For 10 crystals that contain oxygen, the band gaps were calculated with PBEsol, using SIESTA. The results are collected in the following table. The crystal structures had been relaxed beforehand with PBE. The mean atomic mass was derived from the formula of each crystal rather than from the calculations.

```
crystal     structure  mean atomic mass (u)  band gap (eV)
HfSnPb2O6        Pmm2                 80.76          1.976
AlGa2InO6          Cm                 37.72          1.925
ScGaSnO5         P2/m                 39.17          1.858
K2MgPbO4        F-43m                 46.71          1.113
Zn2In2CdO6        R3m                 51.71          0.442
SrRu2PbO6        Imm2                 59.30          0.000
Mg2SnO3          Immm                 35.89          0.000
CoPdO2           R-3m                 49.34          0.000
LiScNi2O4      P4/mmm                 29.16          0.000
Hf2VWO8          C2/m                 59.98          0.000
```

The 3 crystals that contain tin had a mean band gap of 1.278 eV, the others one of 0.497 eV. The values of the mean atomic mass were scattered without a clear pattern when set against the band gap.